For 9 films with (100) faces, the table gives the band gap and electron affinity. These values come from calculations with HSE06@PBE, carried out in GPAW. For the structures themselves we relied on a previous relaxation with PBEsol.

| crystal | crystal structure | film | band gap (eV) | electron affinity (eV) |
|---|---|---|---|---|
| Al5As2P3(100) | Imm2 | 5.9 Å | 0.953 | 4.98 |
| Al2BP3(100) | I-4m2 | 7.2 Å | 1.020 | 4.51 |
| ZnTl2GeSe4(100) | I-42m | 7.9 Å | 1.350 | 4.81 |
| Al2GaAs2P(100) | Imm2 | 9.9 Å | 1.420 | 4.27 |
| Ga3As2P(100) | I-4m2 | 7.9 Å | 1.672 | 3.76 |
| ZnO(100) | P4_2/mnm | 8.3 Å | 2.878 | 4.28 |
| GaAlP2(100) | Pmn2_1 | 3.8 Å | 2.885 | 3.51 |
| Cd2PbS3(100) | Imm2 | 4.2 Å | 3.388 | 2.78 |
| CaCdF4(100) | C2/m | 12.5 Å | 6.489 | 3.21 |

Of all the crystals listed, CaCdF4(100) has the largest band gap (6.489 eV) and Al5As2P3(100) the smallest (0.953 eV). If we compare the band gap with the electron affinity, the one generally rises as the other falls, though not in every case. One exception is ZnTl2GeSe4(100) compared with Al2BP3(100). Although the band gap of ZnTl2GeSe4(100) is larger, at 1.350 eV against 1.020 eV, its electron affinity of 4.81 eV is larger than the 4.51 eV of Al2BP3(100). The 5 crystals that contain phosphorus have a mean band gap of 1.590 eV, the others one of 3.526 eV.